**Calculated Debye temperature, elastic constant C44 and elastic constant C11 for crystals of space group R3**

The table lists Debye temperature, elastic constant C44 and elastic constant C11 for 15 crystals of space group R3. All values were calculated at the PET-OMat-S level with UPET.

```
crystal     elastic Debye temperature (K)  C44 (GPa)  C11 (GPa)
TaWMoP3                            477.54        179     311.04
Al5GaN6                            853.55        109     367.94
Fe3RuC4                            632.38        101     388.36
AlFe3O6                            684.79         91     346.10
ScAl2BiO6                          567.69         80     330.63
TiMnAl2O6                          703.80         79     331.54
Li2HfMoO6                          523.99         76     198.60
Al2RuBiO6                          486.95         66     307.52
ScTi2BiO6                          421.05         56     267.03
Fe3SeO6                            471.39         52     155.78
Hf3Nb3SnSb                         229.56         52     171.88
Ge3Sn3N8                           426.20         52     203.81
ScGaBi2O6                          331.14         39     205.36
Hf3Sn3N8                           294.10         33     189.74
Al4NiCu3                           293.84         30     150.19
```

Of all entries, Al5GaN6 has the highest Debye temperature, at 853.55 K, and Hf3Nb3SnSb the lowest, at 229.56 K. The data show a general tendency for Debye temperature to increase as elastic constant C11 increases. ScTi2BiO6 departs from the tendency relative to Li2HfMoO6: elastic constant C11 267.03 GPa against 198.60 GPa, Debye temperature 421.05 K against 523.99 K. Its Debye temperature is thus lower although its elastic constant C11 is higher. Likewise, ScGaBi2O6 (elastic constant C11 205.36 GPa, Debye temperature 331.14 K) and Fe3SeO6 (elastic constant C11 155.78 GPa, Debye temperature 471.39 K) do not follow the tendency: ScGaBi2O6 has the higher elastic constant C11, but its Debye temperature is lower.